Table of density and volume per atom for crystals of three elements

The following 15 crystals of three elements are shown with density and volume per atom. The calculations used PET-MAD-S 1.6+D3(BJ) and were run in UPET. The mean atomic mass needs no calculation. The formula alone fixes it.

| crystal | structure | mean atomic mass (u) | density (g/cm³) | volume per atom (Å³) |
|---|---|---|---|---|
| Bi3SbTe6 | Pm | 151.43 | 7.29 | 34.506 |
| W4TeSe7 | P3m1 | 117.98 | 9.18 | 21.336 |
| Ba3AsN | Pm-3m | 100.18 | 5.43 | 30.640 |
| Rb8Se3S | Pm-3m | 79.39 | 3.21 | 41.055 |
| Ga2HgS4 | I-42m | 66.90 | 5.03 | 22.076 |
| Ga2SeS | P3m1 | 62.62 | 4.55 | 22.857 |
| CuInS2 | R3m | 60.62 | 5.24 | 19.217 |
| HfSiC2 | R3m | 57.65 | 7.38 | 12.973 |
| Al2SbP | P3m1 | 51.67 | 3.51 | 24.454 |
| Ga4PN3 | P-43m | 43.99 | 5.52 | 13.239 |
| KNbO3 | cubic perovskite | 36.00 | 4.71 | 12.697 |
| ScAlN2 | P-6m2 | 24.99 | 3.58 | 11.582 |
| Si3GeO8 | C2/m | 23.74 | 4.87 | 8.096 |
| NaLi3Cl4 | Pm-3m | 23.20 | 2.17 | 17.789 |
| FeC5O5 | C2/c | 17.81 | 1.97 | 15.040 |

- Crystals with a larger volume per atom mostly have a higher mean atomic mass too.
- Not every pair fits. For Al2SbP the volume per atom is 24.454 Å³, for W4TeSe7 it is 21.336 Å³, so Al2SbP has the larger volume per atom. Its mean atomic mass, 51.67 u, is still lower than that of W4TeSe7, 117.98 u.
- Rb8Se3S has the largest volume per atom in the table, 41.055 Å³. Si3GeO8 has the smallest volume per atom, 8.096 Å³.